**Table of volume per atom and density of states near the Fermi level for crystals that contain antimony**

VASP 6.6.1 was used to calculate the volume per atom and density of states near the Fermi level of 16 crystals that contain antimony with PBE+D3(BJ), and the results were entered in the table. The column of mean atomic masses was obtained from the formulas, not from the calculations.

| crystal | structure | volume per atom (Å³) | DOS within 0.2 eV of the Fermi level (states/eV per atom) | mean atomic mass (u) |
|---|---|---|---|---|
| RuSbBr6 | P-31m | 30.8 | 0.75 | 87.78 |
| InSbTe3 | P-1 | 30.7 | 0.28 | 123.88 |
| Sb4As3I3 | C2/m | 29.6 | 0.44 | 109.25 |
| CaHg2Sb2 | I4/mmm | 28.6 | 0.44 | 136.96 |
| AuSbAsCl | P3m1 | 25.4 | 0.41 | 107.28 |
| VSbP2I2 | P-6m2 | 24.9 | 0.57 | 81.41 |
| AgSbCl4 | P-1 | 24.7 | 0.60 | 61.91 |
| GaSbCl | P-3m1 | 24.5 | 0.33 | 75.64 |
| HgPtSb3 | I4mm | 23.0 | 0.53 | 152.19 |
| CuSbI2F2 | P4mm | 22.4 | 0.10 | 79.52 |
| VSbP2Cl2 | P-6m2 | 21.7 | 0.52 | 50.93 |
| AuSbBr2F2 | P4mm | 21.4 | 0.14 | 86.09 |
| LiMgSb | P4/nmm | 20.5 | 0.18 | 51.00 |
| SbAsPN | P3m1 | 20.2 | 0.32 | 60.42 |
| CuSbS2 | Pmn2_1 | 20.2 | 0.09 | 62.36 |
| CuSbBr2F2 | P4mm | 19.7 | 0.12 | 63.85 |

The volume per atom ranged from 19.7 Å³ for CuSbBr2F2 to 30.8 Å³ for RuSbBr6. Crystals with a higher mean atomic mass tended to have a larger volume per atom as well. An exception was HgPtSb3: its mean atomic mass of 152.19 u was higher than the 87.78 u of RuSbBr6, yet its volume per atom, 23.0 Å³, was smaller than that of RuSbBr6, 30.8 Å³. RuSbBr6 and AuSbBr2F2 had nearly the same mean atomic mass, 87.78 u and 86.09 u, but clearly different values of volume per atom, 30.8 Å³ and 21.4 Å³. Some of these crystals exist only on paper, and calculations of this kind did not show whether all of them can be made.